## Calculated substitution energy and distance to the site's neighbours of aluminium-doped crystals

The table below lists the substitution energy and distance to the site's neighbours of 13 aluminium-doped crystals. All values were calculated with PBE using VASP 6.6.1.

| crystal | crystal structure | defect | substitution energy (eV) | mean distance to neighbours (Å) |
|---|---|---|---|---|
| HgSO4 | – | Al-doped, sheet, cell of 24 atoms | −5.5 | 1.77 |
| MgZn3O4 | P3m1 | Al-doped, cell of 32 atoms | −2.7 | 1.82 |
| InN | wurtzite | Al-doped, cell of 36 atoms | −2.5 | 1.95 |
| Cu2ZnSnS4 | I-42m | Al-doped, cell of 32 atoms | −1.7 | 2.29 |
| Ni | fcc | Al-doped, cell of 27 atoms | −1.6 | 2.50 |
| Li6ZnO4 | P4_2/nmc | Al-doped, cell of 44 atoms | −1.3 | 1.82 |
| GeSb2Te4 | R-3m | Al-doped, cell of 28 atoms | −0.7 | 2.88 |
| Si4Ge3C | P-43m | Al-doped, cell of 32 atoms | 0.0 | 2.08 |
| Si2GeSn | P3m1 | Al-doped, cell of 36 atoms | 0.4 | 2.57 |
| WSiC2 | P3m1 | Al-doped, cell of 32 atoms | 0.5 | 2.01 |
| Si3N4 | I-43d | Al-doped, cell of 28 atoms | 0.9 | 1.87 |
| HfPdSi | Pnma | Al-doped, cell of 24 atoms | 1.0 | 2.70 |
| SiC2N4 | Pn-3m | Al-doped, cell of 28 atoms | 2.5 | 1.68 |

When the entries are compared, no systematic connection is found between the distance to the site's neighbours and the substitution energy. The largest distance to the site's neighbours in the table is found for Al-doped GeSb2Te4 (2.88 Å), and the smallest distance to the site's neighbours for Al-doped SiC2N4 (1.68 Å).